The table below lists the volume per atom, formation energy and density of 16 crystals that contain nitrogen, which I calculated with MACE-MPA-0 in MACE 0.3.16. The column with the mean atomic mass is determined by the formula of each crystal rather than by the calculations.

| crystal | structure | mean atomic mass (u) | volume per atom (Å³) | formation energy (eV/atom) | density (g/cm³) |
|---|---|---|---|---|---|
| ZrHf2W3N6 | P3 | 90.31 | 11.551 | -0.7929 | 13.0 |
| Hf3MoN2 | Amm2 | 109.91 | 14.674 | -1.0661 | 12.4 |
| HfMo2CN2 | P-3m1 | 68.40 | 10.971 | -0.7437 | 10.4 |
| LiAu2N | P4/mmm | 103.72 | 18.068 | 0.2087 | 9.5 |
| HfV2N3 | I4/mmm | 53.73 | 10.068 | -1.3107 | 8.9 |
| TiMoN | I4_1md | 52.61 | 12.153 | -0.8823 | 7.2 |
| AlIn5PN5 | P3m1 | 58.51 | 16.504 | -0.1148 | 5.9 |
| GaBAsN | Pmn2_1 | 42.37 | 13.307 | -0.1737 | 5.3 |
| YGaN2 | Cm | 46.66 | 14.765 | -0.9188 | 5.2 |
| Sc5Ga2N7 | C2/m | 33.02 | 10.962 | -1.3733 | 5.0 |
| Sc3GaN4 | Pmmm | 32.58 | 11.076 | -1.4448 | 4.9 |
| Ga6As3P2N | P3m1 | 59.92 | 20.722 | -0.2605 | 4.8 |
| Al2GaInAs3N | Amm2 | 59.66 | 21.251 | -0.2466 | 4.7 |
| Sc2AlGaN4 | I-4 | 30.33 | 12.816 | -1.2406 | 3.9 |
| ScBN2 | Pmc2_1 | 20.95 | 9.853 | -1.0618 | 3.5 |
| MgTiN2 | I-42d | 25.05 | 12.770 | -1.2871 | 3.3 |

In general, the formation energy is higher where the volume per atom is larger, though not in every case. The tendency does not hold for Hf3MoN2 and HfMo2CN2. The volume per atom of Hf3MoN2 is larger (14.674 Å³, against 10.971 Å³ for HfMo2CN2). Its formation energy is lower (-1.0661 eV/atom, against -0.7437 eV/atom). Likewise, Sc3GaN4 does not follow the trend when compared with ScBN2. With a volume per atom of 11.076 Å³, Sc3GaN4 exceeds the 9.853 Å³ of ScBN2, while its formation energy (-1.4448 eV/atom) is lower than the -1.0618 eV/atom found for ScBN2. LiAu2N has the highest formation energy in the table, at 0.2087 eV/atom, while the lowest formation energy, -1.4448 eV/atom, belongs to Sc3GaN4.